**Crystals that contain selenium and their longitudinal speed of sound and Poisson's ratio**

Calculations with PET-MAD-S 1.6 in UPET 0.3.1 provided the longitudinal speed of sound and Poisson's ratio for the 11 crystals that contain selenium in the following table.

```
crystal,longitudinal speed of sound (km/s),Poisson's ratio
MgSc4ZnSe8 (F-43m),4.74,0.306
Zn8Te5Se2S (Pm),3.99,0.288
In4SeS3 (Pm-3m),3.93,0.314
InCuSe2 (P-4m2),3.92,0.339
Pd4Sb4TeSe3 (R3),3.88,0.331
BaW2Se6 (C2/m),3.45,0.298
PbSeO3 (P2_1/m),3.05,0.357
Hg6SeS5 (P3m1),3.04,0.389
K6NbAsSe8 (R3),2.72,0.340
SiSn3Se7S (P1),2.66,0.245
Bi2Sb2Te5Se (Pm),2.44,0.253
```

The longitudinal speed of sound ranges from 2.44 km/s for Bi2Sb2Te5Se to 4.74 km/s for MgSc4ZnSe8. Sorting the entries by longitudinal speed of sound gives no recognizable pattern in the Poisson's ratio.